Elastic constant C11, elastic constant C33, elastic constant C12 and maximum zone-centre phonon frequency without LO shift of crystals that contain lead

This page collects calculated elastic constant C11, elastic constant C33, elastic constant C12 and maximum zone-centre phonon frequency without LO shift for 12 crystals that contain lead. The calculations used SevenNet-l3i5 in SevenNet 0.13.0.

```
crystal     structure  C11 (GPa)  C33 (GPa)  C12 (GPa)  max. phonon at Γ, no LO shift (cm⁻¹)
HfAl2PbO6       P-3m1        179     285.98      107.0                                   831
Al2SnPbO6       P-3m1        162     219.95       81.6                                   762
Sr2RuPbO6      P4/mmm        248     218.98       69.6                                   674
Mn3GaCo3Pb       P4mm        143     189.17       10.6                                   276
Li2PbTeO6          R3        173     180.08       52.8                                   646
CdPbF4         P4/mmm        109     132.87       64.8                                   343
Ni3PtSiPb        P3m1        159     100.08      181.8                                   408
MgPbSeS           R3m         85      87.84       37.8                                   218
CdPb2Te3        P-3m1         59      58.56       32.1                                   114
ZnPbTe2          P3m1         42      54.08       20.1                                   169
PbSb2O6            R3         79      34.67       45.7                                   657
HfTi2Pb3O9       P4mm        194      33.98       85.8                                   871
```

Crystals with a higher elastic constant C11 mostly have a higher maximum zone-centre phonon frequency without LO shift as well. Mn3GaCo3Pb and PbSb2O6 go against this tendency. Mn3GaCo3Pb has the higher elastic constant C11 (143 GPa against 79 GPa), but its maximum zone-centre phonon frequency without LO shift is lower (276 cm⁻¹ against 657 cm⁻¹). The maximum zone-centre phonon frequency without LO shift ranges from 114 cm⁻¹ for CdPb2Te3 to 871 cm⁻¹ for HfTi2Pb3O9.